Below you find the band gap and effective electron mass for 11 crystals that contain oxygen. The numbers are calculated values. We used PBE in VASP 6.6.1. The crystal structures were relaxed beforehand with a different method, LDA. Unlike the other columns, the mean atomic mass depends only on the formula.

| crystal | band gap (eV) | mean atomic mass (u) | electron mass (mₑ) |
|---|---|---|---|
| Hf2SiGeO8 (I-4) | 4.645 | 48.8 | 1.2 |
| Sc3GaO6 (R3) | 4.466 | 30.1 | 1.8 |
| AlGaO3 (R3c) | 4.225 | 28.9 | 0.3 |
| Sc2AlInO6 (R3) | 3.818 | 32.8 | 0.5 |
| Sr2HfPbO6 (Fm-3m) | 3.030 | 65.7 | 0.3 |
| Ba2I2O (Ibam) | 2.773 | 108.9 | 0.5 |
| LuAl2BiO6 (P4/mmm) | 2.627 | 53.4 | 0.3 |
| SiGeSn2O8 (I-4) | 2.018 | 38.8 | 0.2 |
| La2YScO6 (P4/mmm) | 1.841 | 50.8 | 0.9 |
| SiSnPbO6 (P2) | 1.663 | 50.0 | 0.5 |
| MnCr2O4 (I4_1md) | 1.175 | 31.8 | 1.2 |

Sort the crystals by the band gap, and the mean atomic mass shows no clear pattern. The largest band gap belongs to Hf2SiGeO8 (4.645 eV). The smallest band gap belongs to MnCr2O4 (1.175 eV).